Calculations with rev-vdW-DF2 in Quantum ESPRESSO give the formation energy and band gap of 9 crystals of space group Pm. The table collects the results.

```
crystal     formation energy (eV/atom)  band gap (eV)
W2Mo2Te5S3                       −0.39           0.25
PtSnSe2S2                        −0.43           0.37
VMoSn2Se8                        −0.45           0.00
WTeS                             −0.46           0.54
W2TeSe2S                         −0.52           0.73
Mo4Te4SeS3                       −0.55           0.45
W3MoTe3S5                        −0.62           0.75
WMo3Se3S5                        −0.88           0.80
ZrPtSe2S2                        −0.91           0.38
```

On the whole, the formation energy is lower where the band gap is larger. This is a tendency, not a law. Not every pair follows this. W2TeSe2S has a band gap of 0.73 eV, and ZrPtSe2S2 one of 0.38 eV. The formation energy of W2TeSe2S is higher, however, at −0.52 eV/atom compared with −0.91 eV/atom. Consider the 5 crystals that contain tungsten. Their mean band gap is 0.61 eV. The remaining crystals average 0.30 eV. Among these crystals, the band gap of WMo3Se3S5 is largest, namely 0.80 eV. That of VMoSn2Se8 is smallest, namely 0.00 eV.